Calculated distance to the site's neighbours, change in volume per atom and substitution energy of tin-doped crystals that contain sulfur

The following table gives the distance to the site's neighbours, change in volume per atom and substitution energy of 7 tin-doped crystals that contain sulfur. Every value in it was calculated with PBE+D3(BJ) in GPAW.

| crystal | crystal structure | defect | mean distance to neighbours (Å) | change in volume (%) | substitution energy (eV) |
|---|---|---|---|---|---|
| GaInS2 | R3m | Sn-doped, cell of 28 atoms | 2.69 | 2.636 | 1.40 |
| Ga3InS4 | P3m1 | Sn-doped, cell of 32 atoms | 2.60 | 1.784 | 1.65 |
| Ga4Te2SeS | P3m1 | Sn-doped, cell of 32 atoms | 2.76 | 1.181 | 1.06 |
| Ga2SeS | P-6m2 | Sn-doped, cell of 32 atoms | 2.63 | 1.034 | 1.57 |
| Al4TeSeS2 | P3m1 | Sn-doped, cell of 32 atoms | 2.61 | 0.937 | 1.62 |
| InS | P6_3/mmc | Sn-doped, cell of 32 atoms | 2.67 | 0.830 | 1.17 |
| GaS | P6_3/mmc | Sn-doped, +1% biaxial strain in the (0001) plane, cell of 32 atoms | 2.59 | 0.555 | 1.76 |

As a rough rule, the higher the substitution energy, the smaller the distance to the site's neighbours, with some exceptions. I would point to Sn-doped GaInS2 and Sn-doped InS as a case that goes against this. Although Sn-doped GaInS2 has the higher substitution energy (1.40 eV, compared with 1.17 eV), its distance to the site's neighbours (2.69 Å) is larger than that of Sn-doped InS (2.67 Å). The distance to the site's neighbours ranges from 2.59 Å for Sn-doped GaS up to 2.76 Å for Sn-doped Ga4Te2SeS.

I treat all defects as neutral, with energies referred to atoms exchanged with the pure elements.